### Table of defect formation energy, maximum shift of a host atom, outward shift of the neighbours and density of states near the Fermi level for point defects in crystals that contain tin

The table lists the defect formation energy, maximum shift of a host atom, outward shift of the neighbours and density of states near the Fermi level of 9 point defects in crystals that contain tin, all calculated with r2SCAN in VASP 6.6.1.

| crystal | crystal structure | defect | defect formation energy (eV) | max. shift of a host atom (Å) | mean outward shift of neighbours (Å) | DOS within 0.4 eV of the Fermi level (states/eV per atom) |
|---|---|---|---|---|---|---|
| Si3Sn | C2/m | Sn vacancy, cell of 31 atoms | 1.534 | 0.704 | -0.3 | 0.161 |
| CdSnB4 | Pmmm | Sn-on-Cd antisite, cell of 24 atoms | 0.545 | 0.034 | 0.0 | 0.259 |
| Si4Ge2SnC3 | P3m1 | Ge vacancy (3-fold site), cell of 29 atoms | -0.296 | 0.464 | -0.4 | 0.134 |
| Si2Sn | P3m1 | Sn vacancy (site 2 of 4), cell of 35 atoms | 2.877 | 0.761 | -0.7 | 0.205 |
| InNi3Sn2 | P6/mmm | Sn vacancy, cell of 35 atoms | 2.113 | 0.253 | 0.0 | 0.449 |
| Si5Ge4Sn3C4 | P3m1 | Sn vacancy (next to 3 C), cell of 47 atoms | 1.756 | 2.449 | -0.2 | 0.192 |
| Ag12Sn3Sb | Pmm2 | Ag vacancy (site 5 of 8), cell of 31 atoms | 0.329 | 0.081 | 0.0 | 0.275 |
| Si2GeSn | P3m1 | Si-on-Sn antisite, cell of 36 atoms | -0.376 | 0.178 | -0.2 | 0.043 |
| Ca2Ge2Sn | P4/mbm | Ca vacancy, cell of 29 atoms | 3.087 | 0.068 | 0.0 | 0.429 |

The Ca vacancy in Ca2Ge2Sn has the highest defect formation energy in the table, 3.087 eV, and the Si-on-Sn antisite in Si2GeSn has the lowest defect formation energy, -0.376 eV. Where the density of states near the Fermi level is higher, the defect formation energy tends to be higher too. Compare the Ag vacancy in Ag12Sn3Sb and the Sn vacancy in Si5Ge4Sn3C4. The density of states near the Fermi level of the Ag vacancy in Ag12Sn3Sb is higher, 0.275 states/eV per atom against 0.192 states/eV per atom, but its defect formation energy is lower: 0.329 eV against 1.756 eV.

All defects here carry no charge. We compute their energies for atoms exchanged with the pure elements.